**Calculated Poisson's ratio, estimated Vickers hardness, Debye temperature and bulk modulus for crystals of space group Pmm2**

For each of 15 crystals of space group Pmm2, the table gives the Poisson's ratio, estimated Vickers hardness, Debye temperature and bulk modulus as calculated with SevenNet-l3i5 in SevenNet.

```
crystal      Poisson's ratio  estimated Vickers hardness (GPa)  elastic Debye temperature (K)  bulk modulus (GPa)
SiGe                    0.29                              5.88                         379.21                78.7
Al3BAs2P2               0.26                              6.41                         444.99                75.9
Si7Sn                   0.27                              5.90                         428.78                73.7
Al4As3P                 0.30                              5.01                         370.96                72.0
Ga4SbAsP2               0.28                              4.64                         294.89                61.4
Al3BSb2As2              0.32                              3.80                         283.58                61.1
AlIn5As4N2              0.34                              3.18                         227.11                58.3
Al5InSb2As4             0.31                              3.68                         271.60                57.2
Al3InSb2As2             0.33                              3.06                         237.52                53.4
In6As4PN                0.30                              3.70                         237.25                51.9
AlIn5Sb2As4             0.32                              2.90                         205.51                46.9
In4SbAsP2               0.29                              3.54                         231.48                46.8
In3SbAsP                0.30                              3.16                         213.90                44.8
Al2In2Sb3As             0.33                              2.60                         200.87                44.7
In6Sb3AsP2              0.31                              2.86                         200.86                43.8
```

As a tendency, a higher estimated Vickers hardness goes with a higher Debye temperature. AlIn5As4N2 and Al3InSb2As2 run against this: AlIn5As4N2 has the higher estimated Vickers hardness (3.18 GPa against 3.06 GPa), yet its Debye temperature is lower, 227.11 K against 237.52 K. The mean Debye temperature is 225.12 K over the 9 crystals that contain indium and 367.07 K over the remainder. Values of Debye temperature range from 200.86 K for In6Sb3AsP2 to 444.99 K for Al3BAs2P2.